Computed density of states near the Fermi level and mean nearest-neighbour distance of crystals of space group Immm

We calculated the density of states near the Fermi level and mean nearest-neighbour distance of 11 crystals of space group Immm with LDA, using SIESTA 5.4.2, and the results are collected in the table. The mean atomic mass is not a calculated result. It follows directly from the formula.

| crystal | DOS within 0.2 eV of the Fermi level (states/eV per atom) | mean nearest-neighbour distance (Å) | mean atomic mass (u) |
|---|---|---|---|
| VNi2 | 0.8 | 2.46 | 56 |
| NbMo3SiC3 | 0.7 | 2.18 | 56 |
| Pt2Mo | 0.6 | 2.70 | 162 |
| TaPd2 | 0.6 | 2.74 | 131 |
| GaIn2As2P | 0.5 | 2.67 | 80 |
| Ti2MoN3 | 0.4 | 2.08 | 39 |
| TaNb2CN2 | 0.4 | 2.17 | 68 |
| Co2PdSi6 | 0.3 | 2.31 | 44 |
| Sc3NiC4 | 0.3 | 1.86 | 30 |
| Zn2SnSe3 | 0.2 | 2.66 | 81 |
| Zn2PbSe3 | 0.1 | 2.64 | 96 |

The mean nearest-neighbour distance and the density of states near the Fermi level do not appear to be connected in any evident way here. Of all the crystals listed, VNi2 has the highest density of states near the Fermi level (0.8 states/eV per atom) and Zn2PbSe3 the lowest (0.1 states/eV per atom). With mean nearest-neighbour distances of 2.18 Å and 2.17 Å, NbMo3SiC3 and TaNb2CN2 are nearly level, whereas their densities of states near the Fermi level of 0.7 states/eV per atom and 0.4 states/eV per atom are not.